Calculated maximum gap near the Fermi level and maximum atomic spin moment of point defects in crystals that contain zirconium

The following table contains the calculated maximum gap near the Fermi level and maximum atomic spin moment for 10 point defects in crystals that contain zirconium. All values were obtained with LAK in VASP. All crystal structures had been relaxed with PBEsol before these calculations.

| crystal | crystal structure | defect | max. gap near the Fermi level (eV) | max. spin moment of an atom (μB) |
|---|---|---|---|---|
| ZrHfO4 | C2/m | Hf vacancy, cell of 35 atoms | 3.2 | 0.715 |
| Zr3HfO8 | I-42m | Nb-doped, cell of 24 atoms | 3.3 | 0.862 |
| Zr3TiO8 | I-42m | H interstitial, cell of 25 atoms | 3.7 | 0.639 |
| ZrTiO4 | I-4m2 | Bi-doped, −1% biaxial strain in the (001) plane, cell of 30 atoms | 1.4 | 0.175 |
| ZrO2 | P2_1/c | Zr vacancy, cell of 23 atoms | 3.0 | 0.721 |
| ZrGeO4 | I4_1/a | Ga-doped, cell of 24 atoms | 4.7 | 0.112 |
| ZrHf3O8 | Amm2 | Nb-doped, cell of 24 atoms | 3.3 | 0.781 |
| ZrHfGe2O8 | I-4m2 | Al-doped, cell of 36 atoms | 5.1 | 0.156 |
| ZrSn3S8 | R-3m | P-doped, cell of 24 atoms | 0.7 | 0.296 |
| BaSrZrTiO6 | F-43m | 16.7% N | 0.6 | 0.569 |

The maximum gap near the Fermi level ranged from 0.6 eV for BaSrZrTiO6 with 16.7% N to 5.1 eV for Al-doped ZrHfGe2O8. The data gave no indication that the maximum gap near the Fermi level and the maximum atomic spin moment were related. The mean maximum gap near the Fermi level was 1.9 eV among the 3 crystals that contain titanium and 3.3 eV among those that did not.